Comparing maximum gap near the Fermi level, change in volume per atom and distance to the site's neighbours across point defects in crystals that contain sulfur

Below are 18 point defects in crystals that contain sulfur. Their maximum gap near the Fermi level, change in volume per atom and distance to the site's neighbours come from calculations with rev-vdW-DF2, run in VASP.

```
crystal,crystal structure,defect,max. gap near the Fermi level (eV),change in volume (%),mean distance to neighbours (Å)
ZnSnS2,R-3m,"N-doped, cell of 32 atoms",0.353,-6.568,1.9220
HgS,P3_221,"Au-doped, cell of 24 atoms",0.723,-3.088,2.3701
Sn4SeS3,Imm2,"Ag-doped, cell of 24 atoms",0.524,-2.626,2.7868
SnS2,P6_3mc,25% Se,0.712,-1.803,2.5591
BiSI,Pnma,"Se-doped, cell of 24 atoms",1.266,-1.744,2.9443
WMoSe2S2,P-6m2,"V-doped, cell of 24 atoms",0.643,-1.154,2.3794
Sc2Ge2S5,P-3m1,"Ti-doped, cell of 36 atoms",0.641,-1.130,2.5368
ZrHf3Se5S3,Cm,"Cl-doped, cell of 24 atoms",0.406,-0.995,2.6629
WMoS4,Pmma,"P-doped, cell of 24 atoms",0.525,-0.881,2.4237
SnSeS,P3m1,6.67% In,0.435,-0.161,2.7524
WMoSeS3,P3m1,"Ta-doped, cell of 24 atoms",0.576,0.351,2.4506
W4Se5S3,P3m1,16.7% As,0.264,0.372,2.5790
W2TeS3,P3m1,"Cl-doped, cell of 24 atoms",0.331,0.387,2.5495
HfSnS4,P3m1,6.25% As,0.509,0.827,2.7353
HfTiS4,P-3m1,"Sc-doped, cell of 24 atoms",0.324,0.842,2.5437
Se5S,P1,10% Sb,0.327,0.870,2.7123
Ge4Se3S,Pm,8.33% Bi,0.376,1.484,2.8264
PtSnS4,P3m1,"Bi-doped, cell of 24 atoms",0.293,3.159,2.7091
```

Sorting the rows by change in volume per atom reveals a pattern. Crystals whose change in volume per atom is larger tend to have a maximum gap near the Fermi level that is smaller, though not in every case. Ta-doped WMoSeS3 and N-doped ZnSnS2 go against this tendency. Ta-doped WMoSeS3 has the larger change in volume per atom of the two (0.351 % and -6.568 %), but its maximum gap near the Fermi level of 0.576 eV is larger than that of N-doped ZnSnS2, which is 0.353 eV. The largest change in volume per atom in this set belongs to Bi-doped PtSnS4, and the smallest change in volume per atom belongs to N-doped ZnSnS2. Their values are 3.159 % and -6.568 %.